# Formation energy and volume per atom of crystals that contain cadmium

The formation energy and volume per atom of 10 crystals that contain cadmium were computed at the PET-OMAD-S level with UPET. The table below collects the results. The mean atomic mass followed from the formula and was not part of the calculated results.

| crystal | structure | formation energy (eV/atom) | volume per atom (Å³) | mean atomic mass (u) |
|---|---|---|---|---|
| Sr2Cd5Pt5 | Amm2 | -0.4731 | 20.529 | 142.72 |
| CdSiP2 | I-42d | -0.2091 | 20.921 | 50.61 |
| CdBiS2Br | C2/m | -0.6359 | 24.273 | 93.08 |
| AlCdSbS4 | I-4 | -0.5169 | 24.609 | 55.63 |
| CsCd4P3 | R-3m | -0.1872 | 25.277 | 84.43 |
| Al2CdTe2Se2 | Ama2 | -0.5330 | 28.609 | 82.79 |
| CsCdBr3 | cubic perovskite | -1.3604 | 32.975 | 97.01 |
| Cs2CdPbBr3Cl3 | R3m | -1.4575 | 33.968 | 93.15 |
| Cd2BiCl | R3m | -0.1754 | 33.985 | 117.31 |
| Cd2HgTe3 | Pm | -0.2955 | 34.385 | 134.70 |

Comparing mean atomic mass with formation energy for these crystals gave no clear tendency in either direction.